Table of net spin moment per atom, density of states near the Fermi level and degree of spin polarisation near the Fermi level for crystals that contain arsenic

Values of net spin moment per atom, density of states near the Fermi level and degree of spin polarisation near the Fermi level for 9 crystals that contain arsenic follow. They were calculated with PBEsol in VASP. The structures used here were relaxed with PBE in advance. Mean atomic masses follow from the formulas, not from the calculations.

| crystal | structure | net moment per atom (μB) | DOS within 0.2 eV of the Fermi level (states/eV per atom) | degree of spin polarisation (%) | mean atomic mass (u) |
|---|---|---|---|---|---|
| FeReAs | P-62m | 0.091 | 0.72 | 22.6 | 106 |
| TiInAs2 | P3m1 | 0.196 | 0.72 | 45.1 | 78 |
| CeAsS | P4/nmm | 0.210 | 1.80 | 81.0 | 82 |
| MnCoAs2 | Pmn2_1 | 0.295 | 0.86 | 63.0 | 66 |
| FeMoAs2 | Pmn2_1 | 0.504 | 0.62 | 58.5 | 75 |
| KMn2As2 | I4/mmm | 0.746 | 0.66 | 56.8 | 60 |
| Fe2As | P4/nmm | 1.103 | 0.95 | 71.4 | 62 |
| MnNiAs | half-Heusler | 1.333 | 0.28 | 99.4 | 63 |
| Mn2As | P4/nmm | 1.670 | 0.54 | 46.9 | 62 |

On the whole, the mean atomic mass is lower where the net spin moment per atom is larger. The trend does not hold for MnNiAs and KMn2As2. MnNiAs has the larger net spin moment per atom, 1.333 μB against 0.746 μB, but its mean atomic mass is higher, 63 u against 60 u. The net spin moment per atom is largest for Mn2As (1.670 μB) and smallest for FeReAs (0.091 μB).